# Table of crystals of two elements with volume per atom, longitudinal speed of sound and elastic constant C12

For 10 crystals of two elements I ran MACE-MPA-0 calculations in MACE. The table gives the resulting volume per atom, longitudinal speed of sound and elastic constant C12.

| crystal | structure | volume per atom (Å³) | longitudinal speed of sound (km/s) | C12 (GPa) |
|---|---|---|---|---|
| CaEu | WC type | 42.82 | 2.75 | 14 |
| TaTe4 | P4/mcc | 29.78 | 3.04 | 30 |
| Ag5Sn | R32 | 18.96 | 3.06 | 59 |
| ScAg | CsCl type | 20.44 | 4.34 | 57 |
| PaN | rock salt | 15.24 | 4.94 | 136 |
| NaH | rock salt | 14.36 | 5.70 | 14 |
| NbAs2 | I4/mmm | 16.93 | 6.04 | 166 |
| Zr4N3 | R3m | 14.05 | 6.34 | 107 |
| Ru3Mo | Cu3Au type | 14.47 | 6.70 | 208 |
| Cr2N | P-31m | 9.35 | 7.68 | 186 |

Crystals with a higher longitudinal speed of sound mostly have a higher elastic constant C12 too. One exception: NaH has a higher longitudinal speed of sound than Ag5Sn, 5.70 km/s against 3.06 km/s, but its elastic constant C12 is lower, 14 GPa against 59 GPa. Mean elastic constant C12: 143 GPa for the 3 crystals that contain nitrogen, 78 GPa for the rest.